## Crystals of space group Amm2 that contain oxygen: minimum direct gaps

This table holds calculated minimum direct gaps for 8 crystals of space group Amm2 that contain oxygen. The method is PBE0, and the program is the unnamed code. The crystal structures were relaxed beforehand with PBE, a different method from the one used here. The mean atomic mass is not a calculated result. It follows from the formula.

| crystal | minimum direct gap (eV) | mean atomic mass (u) |
|---|---|---|
| NaScZr2O6 | 5.9 | 35 |
| Ta2NbPO10 | 5.6 | 46 |
| Ta2NbAsO10 | 5.6 | 49 |
| Sr2HfTiO6 | 5.6 | 50 |
| NaZr2BiO6 | 5.8 | 51 |
| Ta2NbSbO10 | 5.3 | 53 |
| Ta2NbBiO10 | 3.4 | 59 |
| Zr2TiPb3O9 | 4.8 | 66 |

- The minimum direct gap ranges from 3.4 eV for Ta2NbBiO10 up to 5.9 eV for NaScZr2O6.
- Crystals with a higher mean atomic mass mostly have a smaller minimum direct gap.
- Compare NaZr2BiO6 and Ta2NbPO10. The mean atomic mass of NaZr2BiO6 is higher, 51 u against 46 u, but its minimum direct gap is larger: 5.8 eV against 5.6 eV.